Results for crystals of space group P-43m that contain sulfur: density and mean nearest-neighbour distance

Calculations with Stillinger-Weber in LAMMPS gave the density and mean nearest-neighbour distance shown below for 8 crystals of space group P-43m that contain sulfur. The column for mean atomic mass follows directly from each formula and involves no calculation of the crystal.

```
crystal  mean atomic mass (u)  density (g/cm³)  mean nearest-neighbour distance (Å)
Zn4Se3S                  66.3             4.99                                 2.40
Cd4SeS3                  78.1             5.08                                 2.54
Zn3HgS4                  65.6             5.15                                 2.38
Zn4Te3S                  84.5             5.38                                 2.49
Cd4Se3S                  89.8             5.53                                 2.57
ZnHg3S4                  99.4             6.95                                 2.44
Hg4TeS3                 128.3             7.87                                 2.58
Hg4Te3S                 152.2             8.06                                 2.65
```

- Hg4Te3S has the largest mean nearest-neighbour distance in the table, 2.65 Å, and Zn3HgS4 the smallest, 2.38 Å.
- Crystals with a higher mean atomic mass mostly have a larger mean nearest-neighbour distance as well.
- One exception is ZnHg3S4 against Cd4SeS3: ZnHg3S4 has the higher mean atomic mass (99.4 u against 78.1 u), yet its mean nearest-neighbour distance is smaller (2.44 Å against 2.54 Å).